Calculated with PBE+U in VASP, the band gap on the k-point mesh and lattice parameter c of 10 crystals of space group Pmma are collected in the table below. Gaps under 0.1 eV are given as zero.

| crystal | gap on the k-point mesh (eV) | c (Å) |
|---|---|---|
| CsSc2CrF10 | 3.5 | 6.84 |
| CsScFe2F10 | 3.3 | 6.82 |
| RbCr3F10 | 2.3 | 6.50 |
| RbV3F10 | 2.2 | 6.60 |
| BaDyFe2O5 | 1.5 | 7.74 |
| GdIn4Rh | 0.0 | 7.43 |
| Li4EuPt | 0.0 | 7.95 |
| Eu2Ni3Ge2 | 0.0 | 7.31 |
| Gd2Ga2Ni3 | 0.0 | 6.92 |
| GdIn4Pt | 0.0 | 7.77 |

Crystals with a larger band gap on the k-point mesh mostly have a smaller lattice parameter c. The tendency does not hold for BaDyFe2O5 and Gd2Ga2Ni3. Of the two, BaDyFe2O5 has the larger band gap on the k-point mesh (1.5 eV against 0.0 eV), while its lattice parameter c is larger: 7.74 Å against 6.92 Å. Of all entries, Li4EuPt shows the largest lattice parameter c and RbCr3F10 the smallest, with 7.95 Å and 6.50 Å respectively.